### The transverse speed of sound, longitudinal speed of sound and elastic constant C13 of crystals of three elements

The table brings together 8 crystals of three elements and their transverse speed of sound, longitudinal speed of sound and elastic constant C13, every figure the result of a calculation with MACE-MPA-0, run in MACE.

| crystal | structure | transverse speed of sound (km/s) | longitudinal speed of sound (km/s) | C13 (GPa) |
|---|---|---|---|---|
| MnFeCo | I4mm | 2.803 | 4.6 | 93.23 |
| TaCoRe | P3m1 | 1.918 | 4.5 | 173.89 |
| ZrMoSi | P-62m | 3.647 | 6.8 | 134.73 |
| HfZnO3 | R-3 | 1.743 | 4.8 | 89.87 |
| WMoN2 | P3m1 | 2.193 | 5.0 | 127.14 |
| Ti2Co3Ag | R-3m | 2.617 | 5.4 | 98.17 |
| SrHfO3 | P4/mbm | 3.613 | 6.2 | 94.01 |
| Ti2Si3C5 | R3m | 4.834 | 9.2 | 102.97 |

Where the transverse speed of sound is higher, the longitudinal speed of sound is usually higher as well. The trend is not without exceptions. The transverse speed of sound of MnFeCo is higher than that of WMoN2, 2.803 km/s compared with 2.193 km/s, but the longitudinal speed of sound of MnFeCo is lower: 4.6 km/s against 5.0 km/s. Those 3 crystals that contain cobalt come out at 4.8 km/s for the mean longitudinal speed of sound, and the remaining crystals at 6.4 km/s.